This table collects calculated band gap and effective electron mass for 7 crystals that contain gallium. The calculations were carried out in CP2K 2026.2 with PBE. Prior to the calculations reported here, each structure was relaxed with PBEsol. It should be said that the mean atomic mass is taken from the formula and is not an output of the calculations.

```
crystal             band gap (eV)  mean atomic mass (u)  electron mass (mₑ)
AlGa4Sb5 (I-4)              0.381                  91.5                0.02
Mg4GaCuO6 (P2/m)            0.438                  27.2                0.64
Sc2GaInSe6 (R3)             0.327                  74.8                0.44
GaBO3 (R-3c)                4.166                  25.7                0.57
GaAs (wurtzite)             0.423                  72.3                0.03
AlGaCu2O4 (P-3m1)           1.242                  36.0                0.55
GaAs (zinc blende)          0.439                  72.3                0.03
```

Looking at the band gap, the two ends of the range are GaBO3 at 4.166 eV and Sc2GaInSe6 at 0.327 eV. The data suggest that the mean atomic mass tends to decrease as the band gap increases, even if not every crystal follows this. AlGa4Sb5 and Sc2GaInSe6 are a case where the tendency fails, since AlGa4Sb5 has the larger band gap (0.381 eV compared with 0.327 eV) but a mean atomic mass that is higher (91.5 u compared with 74.8 u). Taking the 3 crystals that contain oxygen on their own gives a mean band gap of 1.949 eV, while the rest of the table averages 0.393 eV. Mg4GaCuO6 (band gap 0.438 eV) and GaAs (zinc blende) (band gap 0.439 eV) are nearly identical in band gap but not in mean atomic mass, which is 27.2 u and 72.3 u respectively. These results do not show whether all of the crystals can be made in practice, and some of them have only been proposed on paper.